### Computed values of lattice parameter a and density for crystals with the bcc structure

This table gives calculated values of the lattice parameter a and density for 9 crystals with the bcc structure, with every calculation done in VASP at the PBE+D4 level.

| crystal | a (Å) | density (g/cm³) |
|---|---|---|
| Mo | 3.1386 | 10.3 |
| Zn | 3.0846 | 7.4 |
| Hf | 3.5251 | 13.5 |
| W | 3.1616 | 19.3 |
| Ag | 3.2477 | 10.5 |
| Bi | 3.9221 | 11.5 |
| Nb | 3.2941 | 8.6 |
| K | 5.2071 | 0.9 |
| Ni | 2.6541 | 10.4 |

In this table, the lattice parameter a and the density do not seem to be related in any clear way. The crystals Mo and W show that a similar lattice parameter a does not mean a similar density, since their lattice parameter a values are 3.1386 Å and 3.1616 Å but their density values are 10.3 g/cm³ and 19.3 g/cm³.